**Point defects in crystals that contain sulfur: maximum shift of a host atom, defect formation energy and outward shift of the neighbours**

We calculated the maximum shift of a host atom, defect formation energy and outward shift of the neighbours of 12 point defects in crystals that contain sulfur. The method was MACE-MPA-0+D3(BJ). The program was MACE. The results are collected in the table below.

```
crystal     crystal structure                                                                 defect  max. shift of a host atom (Å)  defect formation energy (eV)  mean outward shift of neighbours (Å)
ZrSO                   P4/nmm                                           Zr vacancy, cell of 23 atoms                           0.16                          7.32                                  0.16
MgS                    P6_3mc                             Mg vacancy (site 1 of 4), cell of 47 atoms                           0.12                          6.05                                 -0.03
TiCdCu2S4               I-42m                                           Ti vacancy, cell of 31 atoms                           0.27                          5.63                                 -0.24
WS2                  P6_3/mmc  W vacancy, +2.4% biaxial strain in the (0001) plane, cell of 23 atoms                           0.10                          4.65                                 -0.04
W4Se5S3                  P3m1                       Se-on-W antisite (site 1 of 4), cell of 36 atoms                           0.18                          4.19                                  0.11
WSeS                    P-6m2                             W vacancy (next to 6 Se), cell of 23 atoms                           0.14                          3.27                                 -0.11
Ga3InSe3S                P3m1                             Se vacancy (site 3 of 3), cell of 31 atoms                           0.47                          2.94                                  0.45
Mo2Se3S                  P3m1                             Se vacancy (site 3 of 3), cell of 23 atoms                           0.07                          2.79                                 -0.01
SiS2                     Ibam                                           Si vacancy, cell of 35 atoms                           0.89                          2.21                                 -0.46
HfSnS4                  P-3m1                             S vacancy (next to 3 Sn), cell of 23 atoms                           0.63                          1.94                                 -0.01
In4Se3S                  P3m1                                     Se-on-S antisite, cell of 32 atoms                           0.05                          0.13                                  0.05
SnSb2Te2S2                  –               S-on-Te antisite (next to 3 Sb), sheet, cell of 28 atoms                           0.11                         -0.33                                 -0.03
```

The defect formation energy is highest for the Zr vacancy in ZrSO. Its value is 7.32 eV. The defect formation energy is lowest for the S-on-Te antisite in SnSb2Te2S2. Its value is -0.33 eV. The maximum shift of a host atom and the defect formation energy do not follow each other in any clear way. Knowing one does not tell you the other in this table. The defects are neutral. Their energies refer to exchanging atoms with the pure elements.